Values of volume per atom and density in crystals that contain nickel

The table lists the volume per atom and density of 14 crystals that contain nickel, calculated with PET-OMat-S in UPET 0.3.1.

```
crystal          structure  volume per atom (Å³)  density (g/cm³)
KNiS2                 C2/c                 23.49              2.9
KMgNiIO6              P312                 15.71              3.6
NiSeS               P2_1/c                 16.30              5.8
NiSiAs        half-Heusler                 15.29              5.9
La2Ni4SiGe3           Amm2                 17.23              7.3
NiRuSiSn            Pmn2_1                 15.85              8.0
Ni6SiGe             P4/mmm                 11.03              8.5
Al5CoNiPt2Ru          Amm2                 13.34              9.3
Ni3Pd                 Cmmm                 12.05              9.7
AlCo4Ni2Pt            R-3m                 11.80             10.1
Fe4Ni2PdPt          P4/mmm                 12.56             10.6
NiCuPt        half-Heusler                 14.79             11.9
GaNi3Hg2            P4/mmm                 14.59             12.3
Co2NiIr               P3m1                 12.06             12.7
```

Of all entries, the density is highest for Co2NiIr, at 12.7 g/cm³, and lowest for KNiS2, at 2.9 g/cm³. A larger volume per atom mostly goes with a lower density. GaNi3Hg2 and Ni6SiGe do not follow this: GaNi3Hg2 has the larger volume per atom (14.59 Å³ against 11.03 Å³), but its density is higher (12.3 g/cm³ against 8.5 g/cm³). For GaNi3Hg2, the larger volume per atom is more than offset by the heavier atoms (107.83 u against 56.61 u for Ni6SiGe). As a result GaNi3Hg2 has the higher density. La2Ni4SiGe3 versus KMgNiIO6 is a further counterexample: the volume per atom is larger for La2Ni4SiGe3 (17.23 Å³ against 15.71 Å³), whereas the density is higher for La2Ni4SiGe3 (7.3 g/cm³ against 3.6 g/cm³). Why is La2Ni4SiGe3 denser than KMgNiIO6 with more volume per atom? Its atoms are heavier on average, 75.86 u against 34.50 u.